Calculations with MACE-MPA-0 in MACE were carried out for 12 point defects in crystals that contain titanium. The table gives the resulting defect formation energy, maximum shift of a host atom and outward shift of the neighbours.

| crystal | crystal structure | defect | defect formation energy (eV) | max. shift of a host atom (Å) | mean outward shift of neighbours (Å) |
|---|---|---|---|---|---|
| TiPtSn | half-Heusler | Sn vacancy, cell of 23 atoms | 3.4 | 0.0 | −0.01 |
| TiNbAl6 | C2/m | Nb-on-Al antisite (next to 8 Al, 3 Nb and 1 Ti), cell of 24 atoms | 1.4 | 0.0 | 0.00 |
| TiTaNb2C4 | P2/m | Nb vacancy (site 1 of 2), cell of 31 atoms | 5.2 | 0.1 | 0.04 |
| Ti4C3N | R-3m | Ti vacancy (next to 6 C), cell of 31 atoms | 7.3 | 0.1 | 0.06 |
| HfTi2CN2 | Imm2 | N vacancy (site 2 of 2), cell of 29 atoms | 3.2 | 0.1 | 0.08 |
| Ba2SrTi3O9 | P4mm | Ba vacancy (site 2 of 2), cell of 29 atoms | 8.1 | 0.2 | 0.02 |
| TiNbRu2 | P4/mmm | Ru vacancy, cell of 31 atoms | 1.7 | 0.2 | −0.13 |
| BaSr2Ti3O9 | P-3m1 | O vacancy (site 2 of 2), cell of 29 atoms | 4.9 | 0.2 | 0.18 |
| ZrHf2TiO8 | P-42m | Hf vacancy, cell of 23 atoms | 16.0 | 0.4 | 0.26 |
| MgTi2GeO6 | R3 | Mg vacancy, cell of 39 atoms | 2.5 | 0.8 | 0.06 |
| Sr2TiSnO6 | I4/m | Ti-on-Sr antisite, cell of 30 atoms | 2.1 | 1.3 | −0.10 |
| TiAl8Cu2Rh | P422 | Al vacancy, cell of 23 atoms | 0.1 | 2.3 | −0.38 |

In most cases, a crystal with a higher defect formation energy also has a larger outward shift of the neighbours. The tendency does not hold for the Ba vacancy in Ba2SrTi3O9 and the N vacancy in HfTi2CN2. Although the defect formation energy of the Ba vacancy in Ba2SrTi3O9 is higher (8.1 eV, compared with 3.2 eV), its outward shift of the neighbours of 0.02 Å is smaller than the 0.08 Å of the N vacancy in HfTi2CN2. The largest outward shift of the neighbours in the table belongs to the Hf vacancy in ZrHf2TiO8, at 0.26 Å. The smallest belongs to the Al vacancy in TiAl8Cu2Rh, at −0.38 Å. The defects are neutral, and their energies refer to atoms exchanged with the pure elements.